**Crystals that contain thorium: calculated maximum zone-centre phonon frequency without LO shift and volume per atom**

The maximum zone-centre phonon frequency without LO shift and volume per atom given here for 10 crystals that contain thorium were obtained by calculation, with PBEsol as the method and the unnamed code as the code.

\begin{tabular}{lrrr}
\hline
crystal & structure & max. phonon at Γ, no LO shift (cm⁻¹) & volume per atom (Å³) \\
\hline
ThCu2Pb2 & P4/nmm & 219.31 & 21.6 \\
ThTiB4 & Cmmm & 850.60 & 11.2 \\
ThNi2Si2 & I4/mmm & 371.41 & 15.5 \\
Th2Ga & I4/mcm & 164.53 & 26.5 \\
ThBi2 & P4/nmm & 117.95 & 31.0 \\
ThTc2Si2 & I4/mmm & 383.61 & 17.4 \\
Th2Ge & I4/mcm & 172.65 & 26.7 \\
ThS & rock salt & 292.33 & 22.6 \\
ThAl2Au2 & P4/nmm & 347.53 & 19.8 \\
ThCN & C2/m & 1840.25 & 16.5 \\
\hline
\end{tabular}

The two properties tend to move in opposite directions: where the maximum zone-centre phonon frequency without LO shift is higher, the volume per atom is usually smaller. Not every pair fits the tendency. The maximum zone-centre phonon frequency without LO shift of ThTc2Si2 (383.61 cm⁻¹) is higher than that of ThNi2Si2 (371.41 cm⁻¹), but the volume per atom of ThTc2Si2, 17.4 Å³, is larger than the 15.5 Å³ found for ThNi2Si2. Of the crystals in the table, ThBi2 has the largest volume per atom, at 31.0 Å³, and ThTiB4 the smallest volume per atom, at 11.2 Å³.